Listed below are the longitudinal speed of sound and Debye temperature of 13 crystals that contain carbon, as calculated with PET-MAD-S 1.6 using UPET 0.3.1.

<table>
<tr><th>crystal</th><th>longitudinal speed of sound (km/s)</th><th>elastic Debye temperature (K)</th></tr>
<tr><td>GeSiC2 (I-42d)</td><td>9.42</td><td>873.70</td></tr>
<tr><td>Zr4HfCN4 (R3m)</td><td>6.92</td><td>591.08</td></tr>
<tr><td>Nb6AlSiC4 (P-6m2)</td><td>7.15</td><td>565.20</td></tr>
<tr><td>Hf2TiCN2 (Pm)</td><td>6.38</td><td>564.35</td></tr>
<tr><td>ZrHf2C2N (P3m1)</td><td>6.41</td><td>552.72</td></tr>
<tr><td>Nb3Al2WC2 (P3m1)</td><td>6.71</td><td>544.57</td></tr>
<tr><td>ZrHf4C4N (Imm2)</td><td>6.21</td><td>543.12</td></tr>
<tr><td>Hf4Ta2NbC7 (C2/m)</td><td>6.05</td><td>524.83</td></tr>
<tr><td>Ta3WC4 (Pm-3m)</td><td>5.75</td><td>481.80</td></tr>
<tr><td>Hf2Si3C5 (R3m)</td><td>6.41</td><td>480.85</td></tr>
<tr><td>TaNbWC3 (I4mm)</td><td>5.98</td><td>480.19</td></tr>
<tr><td>Ta3WC2 (P3m1)</td><td>5.30</td><td>399.55</td></tr>
<tr><td>Li4GeCS6 (Cm)</td><td>4.49</td><td>283.70</td></tr>
</table>

The highest longitudinal speed of sound in the table is found for GeSiC2, at 9.42 km/s, and the lowest for Li4GeCS6, at 4.49 km/s. In general, a higher longitudinal speed of sound is accompanied by a higher Debye temperature. Counter to this tendency, the Debye temperature of Hf2Si3C5 (480.85 K) is lower than that of ZrHf4C4N (543.12 K), even though the longitudinal speed of sound of Hf2Si3C5 is higher (6.41 km/s vs 6.21 km/s).